## Crystals that contain antimony and their shear modulus and bulk modulus

The table lists the shear modulus and bulk modulus of 18 crystals that contain antimony. All values were calculated with SevenNet-0+D3(BJ) in SevenNet 0.13.0.

```
crystal        structure  shear modulus (GPa)  bulk modulus (GPa)
SbI3Cl7F              P1                 3.70                 8.7
KNa4AgSb2           R-3m                 5.25                22.3
Sb2SeSI2          Pmn2_1                 7.88                20.8
ScBi2SbTe4Se2         Pm                11.59                37.2
In5Sb4As            Imm2                11.75                43.0
Bi2Sb2TeSe2S3         Pm                11.85                36.2
Ga4GeSb2Te            Cm                12.27                40.0
BiSb3Te5Se            Cm                12.27                42.7
Sb2TeSe             P3m1                12.92                42.0
Ga4GeSb2Te          Fmm2                13.44                41.2
BiSbTeSe2           R-3m                13.81                43.0
Sb2S3               R-3m                13.87                44.8
BiSbTeSe2           C2/m                14.18                44.3
AlGa3Sb2As2         P3m1                19.03                55.0
Al2SbAs             Pmm2                21.63                61.9
LaZnSbO           P4/nmm                23.23                59.3
Ga4SbAsP2           Pmm2                25.47                70.0
Al4SbAs3              Cm                27.16                67.4
```

There is a trend between the bulk modulus and the shear modulus. Crystals with a higher bulk modulus mostly show a higher shear modulus. In5Sb4As and Ga4GeSb2Te (Fmm2) break the pattern. The bulk modulus is 43.0 GPa for In5Sb4As and 41.2 GPa for Ga4GeSb2Te (Fmm2). The shear modulus is 11.75 GPa for In5Sb4As and 13.44 GPa for Ga4GeSb2Te (Fmm2), so that of In5Sb4As is lower. The shear modulus ranges from 3.70 GPa for SbI3Cl7F to 27.16 GPa for Al4SbAs3. Among these crystals, 3 contain aluminium. Their mean shear modulus is 22.61 GPa. For the rest it is 12.90 GPa.